# Films with (11-20) faces compared by ionisation energy and band gap

Calculated with PBE+D3(BJ) in Quantum ESPRESSO 7.5, the ionisation energy and band gap of 8 films with (11-20) faces are collected in the table below. Prior to the calculations, each structure was relaxed with PBEsol.

| crystal | crystal structure | film | ionisation energy (eV) | band gap (eV) |
|---|---|---|---|---|
| Ca2SbBr(11-20) | P-6m2 | 5.3 Å | 4.22 | 1.5 |
| AgBiS2(11-20) | R-3m | 8.0 Å | 4.66 | 0.8 |
| NaBiSeS(11-20) | R3m | 8.2 Å | 4.79 | 1.7 |
| LaH2F(11-20) | P6/mmm | 4.1 Å | 4.85 | 3.2 |
| InAlN2(11-20) | P3m1 | 5.0 Å | 5.12 | 0.8 |
| Al2GaAs2P(11-20) | P3m1 | 5.9 Å | 5.33 | 0.3 |
| Cd2HgSeS2(11-20) | P3m1 | 6.3 Å | 5.60 | 1.4 |
| MgTe(11-20) | wurtzite | 20.5 Å | 5.84 | 2.6 |

The highest ionisation energy in the table belongs to MgTe(11-20) (5.84 eV), the lowest to Ca2SbBr(11-20) (4.22 eV). No clear relation between ionisation energy and band gap shows up in this table. NaBiSeS(11-20) and LaH2F(11-20) have nearly the same ionisation energy (4.79 eV and 4.85 eV) but clearly different band gaps (1.7 eV and 3.2 eV).